### Computed density and mean nearest-neighbour distance of crystals of space group R32

Here we list density and mean nearest-neighbour distance for 18 crystals of space group R32. The calculations used PBEsol and were run in VASP. Unlike the other values, the mean atomic mass does not come from the calculations. It is fixed by the formula.

```
crystal     density (g/cm³)  mean nearest-neighbour distance (Å)  mean atomic mass (u)
LaNi3B4O12             4.78                                 1.51                    28
YInO3                  6.14                                 2.18                    50
Al7Te10                4.54                                 2.61                    86
BaCO3                  3.87                                 1.57                    39
Mo3AsP2                7.99                                 2.46                    71
Ga3InO6                6.64                                 1.98                    42
YTlO3                  7.84                                 2.22                    68
CaTiCo2O6              5.37                                 1.91                    30
Pb5As                 10.98                                 3.38                   185
HgGeO3                 9.08                                 1.99                    64
Ag5As                 10.03                                 2.85                   102
Na2Nb3S6               4.11                                 2.53                    47
Al2SnPbO6              7.43                                 1.98                    48
Al3GaO6                4.63                                 1.87                    25
Ta3Nb3Al2             10.67                                 2.65                   109
PrSc3B4O12             3.87                                 1.54                    26
YGaO3                  5.72                                 2.06                    41
BaGa2SnO6              6.91                                 2.02                    49
```

- Crystals with a higher mean atomic mass mostly have a larger mean nearest-neighbour distance as well. There are exceptions.
- The trend does not hold for HgGeO3 and Na2Nb3S6. Mean atomic mass: 64 u for HgGeO3, 47 u for Na2Nb3S6. Mean nearest-neighbour distance: 1.99 Å for HgGeO3, 2.53 Å for Na2Nb3S6. So HgGeO3 has the higher mean atomic mass, but its mean nearest-neighbour distance is smaller.
- Al2SnPbO6 and YGaO3 also break the trend. Mean atomic mass: 48 u for Al2SnPbO6, 41 u for YGaO3. Mean nearest-neighbour distance: 1.98 Å for Al2SnPbO6, 2.06 Å for YGaO3. So Al2SnPbO6 has the higher mean atomic mass but the smaller mean nearest-neighbour distance.
- The mean nearest-neighbour distance is largest for Pb5As and smallest for LaNi3B4O12. The values are 3.38 Å and 1.51 Å.
- Series with one element going down a group: YGaO3 2.06 Å, YInO3 2.18 Å, YTlO3 2.22 Å. Each step gives a higher value of mean nearest-neighbour distance.